## Crystals that contain platinum: mean nearest-neighbour distance and density

Calculations with SevenNet-l3i5, performed in SevenNet, provide the mean nearest-neighbour distance and density of the 15 crystals that contain platinum gathered in the following table. Note that the mean atomic mass is determined by the composition, not by the calculations.

| crystal | structure | mean nearest-neighbour distance (Å) | density (g/cm³) | mean atomic mass (u) |
|---|---|---|---|---|
| Ni2Pt7Ir | Cm | 2.67 | 18.871 | 167.52 |
| PtRu2 | P6_3/mmc | 2.66 | 15.169 | 132.41 |
| Fe2Pd3Pt3 | Fmm2 | 2.70 | 14.371 | 127.02 |
| LaNi2Pt3 | Cmmm | 2.67 | 13.449 | 140.26 |
| PtBi2 | CdI2 type | 2.80 | 12.222 | 204.35 |
| NiPt4Mo2Si5 | Pm | 2.43 | 10.930 | 97.61 |
| CePt2Si2 | P4/nmm | 2.60 | 10.908 | 117.29 |
| Al3NiPtIr | P4mm | 2.57 | 10.694 | 87.82 |
| Ni3PtSi2Pb2 | Pm | 2.42 | 10.509 | 105.22 |
| CuPtTeS | I-4m2 | 2.47 | 9.304 | 104.57 |
| ScPtSb | half-Heusler | 2.77 | 9.194 | 120.60 |
| Ni3PtSi2Ge2 | Pm | 2.35 | 8.651 | 71.57 |
| Al4Ni3Pt | P4/mmm | 2.53 | 7.817 | 59.89 |
| Co2PtSi6 | Immm | 2.34 | 6.471 | 53.50 |
| Al8Cu2PtRu | C2 | 2.55 | 5.713 | 53.26 |

At one end of the range stands Ni2Pt7Ir, with a density of 18.871 g/cm³, and at the other Al8Cu2PtRu, with 5.713 g/cm³. In most cases, a crystal with a higher density than another also has a higher mean atomic mass. An example of an exception is provided by NiPt4Mo2Si5 and ScPtSb. The density is higher for NiPt4Mo2Si5 (10.930 g/cm³) than for ScPtSb (9.194 g/cm³), but the mean atomic mass is lower for NiPt4Mo2Si5, at 97.61 u against 120.60 u. Comparing ScPtSb with NiPt4Mo2Si5, the heavier atoms of ScPtSb would by themselves raise its density. Its volume per atom of 21.78 Å³, however, exceeds the 14.83 Å³ of NiPt4Mo2Si5, and since density is the ratio of mass to volume, ScPtSb ends up the less dense. PtRu2 and PtBi2 form one more exception. The density is higher for PtRu2 (15.169 g/cm³) than for PtBi2 (12.222 g/cm³), whereas the mean atomic mass of PtRu2 is lower, with 132.41 u against 204.35 u for PtBi2. Density is the mean atomic mass divided by the volume per atom, so heavier atoms can be offset by a larger volume. This is what happens for PtBi2, whose volume per atom is 27.76 Å³, compared with 14.49 Å³ for PtRu2, making PtBi2 the less dense crystal. Averaged over the 3 crystals that contain aluminium, the density is 8.075 g/cm³, while the remaining crystals average 11.671 g/cm³.

It should be kept in mind that such calculations say nothing about whether every one of these crystals can be synthesised. Some are known only on paper.